### Calculated values of mean nearest-neighbour distance and band gap for crystals of three elements

The table below lists the mean nearest-neighbour distance and band gap of 17 crystals of three elements. All values were calculated with r2SCAN+D4 in VASP 6.6.1.

```
crystal           mean nearest-neighbour distance (Å)  band gap (eV)
BiSbTe3 (R3m)                                  3.0628           0.51
Sb2TeSe2 (R3m)                                 2.9039           0.57
Li2AuSb (F-43m)                                2.8224           0.00
TlAgSe2 (I-4m2)                                2.7349           0.00
TlAuSe2 (I-4m2)                                2.7069           0.00
ZnCdTe2 (R3m)                                  2.6862           1.26
GaIn3Se4 (P3m1)                                2.6019           0.78
Zn2TeSe (P-4m2)                                2.5128           1.50
Bi2SeO2 (I4/mmm)                               2.5048           0.85
AlInP2 (P-4m2)                                 2.4168           1.89
CdZnS2 (P3m1)                                  2.3792           1.90
MgSiP2 (Pna2_1)                                2.3047           2.13
MgZnO2 (R-3m)                                  2.1014           3.42
GaIn3N4 (Pm)                                   2.0495           0.38
InAlN2 (Pmn2_1)                                1.9404           1.52
AlSbO4 (I-4)                                   1.7667           3.82
AlPO4 (I-4)                                    1.5585           6.62
```

The 4 crystals that contain oxygen have a mean band gap of 3.68 eV. The others average 0.96 eV. The mean nearest-neighbour distance mostly falls as the band gap rises. Zn2TeSe and GaIn3N4 form an exception. The band gap of Zn2TeSe (1.50 eV) is larger than that of GaIn3N4 (0.38 eV). Even so, the mean nearest-neighbour distance of Zn2TeSe (2.5128 Å) is larger than that of GaIn3N4 (2.0495 Å).